## The change in volume per atom and distance to the site's neighbours of point defects in crystals that contain copper from calculation

For 19 point defects in crystals that contain copper, the change in volume per atom and distance to the site's neighbours listed in the table are results of calculations carried out with CP2K at the PBE level.

```
crystal    crystal structure                                                              defect  change in volume (%)  mean distance to neighbours (Å)
Ba2YCu3O6             P4/mmm                                                             16.7% C                 3.266                            1.896
ScInCu2O4              P-3m1  Sn-doped, −1% biaxial strain in the (0001) plane, cell of 32 atoms                 0.559                            2.148
InCuPI            I2_12_12_1                                                              25% Zn                 2.892                            2.353
AlCuSeS                  R3m                                                            14.3% Pt                 0.629                            2.421
LaCuSbO               P4/nmm                                                            12.5% Ge                -2.317                            2.428
CuP2                  P2_1/c                                          Zn-doped, cell of 24 atoms                 1.475                            2.469
Ti2CuS4               spinel                                                            12.5% As                 1.987                            2.489
Al6Cu2Pt               P-3m1                                                            16.7% Si                -2.178                            2.500
Al4CuIr                 I422                                          Ni-doped, cell of 24 atoms                -1.541                            2.526
Zn2NiCu                 Pmmm                     25% Co, −2.4% biaxial strain in the (010) plane                -1.237                            2.594
CuAgS                   Pnma                                                              25% Cd                 9.537                            2.604
TiAl4Cu                 Cmmm                                          Li-doped, cell of 24 atoms                 1.035                            2.664
Cu3Au                  P-6m2                                                              25% Pt                -1.147                            2.733
CuRu3                  P-6m2                                                              25% Ag                 2.285                            2.746
CuAgPt                  P3m1                                                            11.1% Au                 0.686                            2.818
RbCuTe                P4/nmm                     12.5% Zn, +1% biaxial strain in the (001) plane                 0.258                            2.820
Al2Cu                  P-3m1                                          Sn-doped, cell of 27 atoms                 3.230                            2.916
In4CuAg                 I422                                                              25% Mg                 1.131                            2.961
Al4CuPt                 I422                                                              25% In                 8.007                            3.091
```

The distance to the site's neighbours spans the range from 1.896 Å for Ba2YCu3O6 with 16.7% C to 3.091 Å for Al4CuPt with 25% In. Within this table, the change in volume per atom and the distance to the site's neighbours show no clear relation to each other. For the 3 crystals that contain oxygen, the mean distance to the site's neighbours comes to 2.157 Å, and for the remaining crystals to 2.669 Å.